### Table of maximum atomic spin moment and substitution energy for point defects in crystals that contain sulfur

For each of 10 point defects in crystals that contain sulfur, the table gives the maximum atomic spin moment and substitution energy as calculated with r2SCAN+rVV10 in VASP.

```
crystal    crystal structure                      defect  max. spin moment of an atom (μB)  substitution energy (eV)
VPt3S8                 P-3m1  Ta-doped, cell of 36 atoms                             1.366                    -1.064
Sb2S3                   Pnma   V-doped, cell of 40 atoms                             1.921                    -1.237
SnS2                  P6_3mc  Au-doped, cell of 54 atoms                             0.208                     2.339
VS2                   P6_3mc  Bi-doped, cell of 24 atoms                             1.301                     3.795
HfSnS4                 P-3m1  Fe-doped, cell of 24 atoms                             2.163                     5.649
MnPS3                   C2/m  Sn-doped, cell of 30 atoms                             4.403                     2.083
MoS2                P6_3/mmc  Co-doped, cell of 24 atoms                             1.787                     3.960
WMo3Te5S3                 Cm   F-doped, cell of 24 atoms                             0.843                    -0.251
Mo2Te2SeS               P3m1  Fe-doped, cell of 24 atoms                             2.560                     1.780
ZnPbS2                   R3m  As-doped, cell of 28 atoms                             0.292                     2.287
```

No clear pattern links the substitution energy to the maximum atomic spin moment in these data. At 5.649 eV, the substitution energy of Fe-doped HfSnS4 is the highest in the table. The substitution energy of V-doped Sb2S3, at -1.237 eV, is the lowest.